Calculations with PET-OMat-S in UPET 0.3.1 provide the distance to the site's neighbours and change in volume per atom of 13 point defects in crystals that contain aluminium, which are set out in the table below.

```json
[
  {"crystal": "AlAgTe2", "crystal structure": "I-42d", "defect": "Ga-doped, cell of 32 atoms", "mean distance to neighbours (Å)": 2.6792, "change in volume (%)": 0.093},
  {"crystal": "Al3SbAs2", "crystal structure": "I-4m2", "defect": "Ge-doped, cell of 30 atoms", "mean distance to neighbours (Å)": 2.4647, "change in volume (%)": -1.344},
  {"crystal": "AlGa3As2P2", "crystal structure": "Cm", "defect": "Pb-doped, cell of 32 atoms", "mean distance to neighbours (Å)": 2.6952, "change in volume (%)": 2.334},
  {"crystal": "Al4InAs2P3", "crystal structure": "R3m", "defect": "C-doped, cell of 30 atoms", "mean distance to neighbours (Å)": 2.0431, "change in volume (%)": -3.171},
  {"crystal": "AlGa5Sb6", "crystal structure": "Cm", "defect": "Mg-doped, cell of 24 atoms", "mean distance to neighbours (Å)": 2.7633, "change in volume (%)": 1.099},
  {"crystal": "AlGaPN", "crystal structure": "P3m1", "defect": "Si-doped, cell of 32 atoms", "mean distance to neighbours (Å)": 1.7766, "change in volume (%)": 4.655},
  {"crystal": "Al3NiRu2", "crystal structure": "Cmmm", "defect": "12.5% Fe", "mean distance to neighbours (Å)": 2.7133, "change in volume (%)": -1.121},
  {"crystal": "Al2Cu", "crystal structure": "antifluorite", "defect": "25% Ge", "mean distance to neighbours (Å)": 2.5138, "change in volume (%)": 0.764},
  {"crystal": "Al4CoCu2Ir", "crystal structure": "Cmm2", "defect": "Pd-doped, cell of 32 atoms", "mean distance to neighbours (Å)": 2.6954, "change in volume (%)": 0.810},
  {"crystal": "Al5Co2NiCu2", "crystal structure": "P4mm", "defect": "10% Si", "mean distance to neighbours (Å)": 2.6623, "change in volume (%)": -0.741},
  {"crystal": "TiAlCo2", "crystal structure": "Heusler", "defect": "Si-doped, cell of 32 atoms", "mean distance to neighbours (Å)": 2.4773, "change in volume (%)": -0.424},
  {"crystal": "Al7CuRu8", "crystal structure": "I4/mmm", "defect": "In-doped, cell of 32 atoms", "mean distance to neighbours (Å)": 2.6837, "change in volume (%)": 1.720},
  {"crystal": "AlGa3O6", "crystal structure": "Cm", "defect": "8.33% N", "mean distance to neighbours (Å)": 2.0249, "change in volume (%)": 1.129}
]
```

The largest distance to the site's neighbours in the table is found for Mg-doped AlGa5Sb6, namely 2.7633 Å, and the smallest for Si-doped AlGaPN, namely 1.7766 Å. No clear relation between the change in volume per atom and the distance to the site's neighbours emerges from these results. The mean distance to the site's neighbours is 2.1716 Å among the 3 crystals that contain phosphorus and 2.5678 Å among those that do not.